Calculations with r2SCAN in GPAW gave the volume per atom, density and degree of spin polarisation near the Fermi level of 9 crystals of space group P-3m1. The table shows the results.

\begin{tabular}{lrrr}
\hline
crystal & volume per atom (Å³) & density (g/cm³) & degree of spin polarisation (\%) \\
\hline
Ti2CrN3 & 9.35 & 5.618 & 3.0 \\
Nb2CrCN2 & 10.39 & 7.402 & 3.5 \\
HfCrN2 & 10.64 & 10.081 & 27.0 \\
Fe3Co2Ni & 11.52 & 8.266 & 75.9 \\
Co5Pd & 11.73 & 9.465 & 64.9 \\
Fe3Co2Pt & 12.53 & 10.616 & 70.8 \\
Al3Co & 14.01 & 4.146 & 26.8 \\
K2IrF6 & 14.48 & 4.899 & 100.0 \\
MnCdTe2 & 26.71 & 6.568 & 89.6 \\
\hline
\end{tabular}

There is a trend between the volume per atom and the degree of spin polarisation near the Fermi level. Crystals with a larger volume per atom mostly show a higher degree of spin polarisation near the Fermi level. Al3Co and Fe3Co2Ni go against this trend. Al3Co has the larger volume per atom of the two, 14.01 Å³ against 11.52 Å³. Yet its degree of spin polarisation near the Fermi level is lower: 26.8 % against 75.9 %. K2IrF6 has the highest degree of spin polarisation near the Fermi level in the table, 100.0 %. Ti2CrN3 has the lowest, 3.0 %. We can split the table in two. The 3 crystals that contain chromium average 11.2 % in degree of spin polarisation near the Fermi level. The others average 71.3 %.